## Maximum shift of a host atom, defect formation energy and outward shift of the neighbours of point defects in crystals that contain antimony: calculated values

Listed below are 8 point defects in crystals that contain antimony with their maximum shift of a host atom, defect formation energy and outward shift of the neighbours. These are calculated values, obtained with PET-OMat-S in UPET.

```
crystal	crystal structure	defect	max. shift of a host atom (Å)	defect formation energy (eV)	mean outward shift of neighbours (Å)
Al2GaSb3	P3m1	Sb vacancy (next to 4 Al), cell of 23 atoms	0.8	3.1	-0.110
Al3Sb2As	P3m1	Al vacancy (site 4 of 6), cell of 35 atoms	0.3	2.2	-0.309
InAlSb2	R3m	In vacancy, cell of 27 atoms	0.5	2.1	-0.444
Ga2In2SbAs3	Pm	Ga-on-As antisite (site 3 of 3), cell of 32 atoms	0.1	1.3	-0.043
AlSb	zinc blende	Sb-on-Al antisite, cell of 54 atoms	0.2	1.2	0.239
BiSb3Te6	–	Sb-on-Te antisite (site 4 of 6), sheet, cell of 20 atoms	0.1	1.0	-0.075
AlIn2Sb2P	P3m1	In-on-Al antisite, cell of 24 atoms	0.2	-0.1	0.144
In3Sb2As	P3m1	As-on-Sb antisite (site 1 of 2), cell of 24 atoms	0.1	-0.2	-0.125
```

Crystals with a higher defect formation energy tend, on the whole, to have a larger maximum shift of a host atom as well. This does not hold for the Ga-on-As antisite in Ga2In2SbAs3 and the In-on-Al antisite in AlIn2Sb2P. The defect formation energy of the Ga-on-As antisite in Ga2In2SbAs3 is higher, at 1.3 eV against -0.1 eV, but its maximum shift of a host atom is smaller, at 0.1 Å against 0.2 Å. All defects considered here are neutral. Their energies are given for atoms exchanged with the pure elements.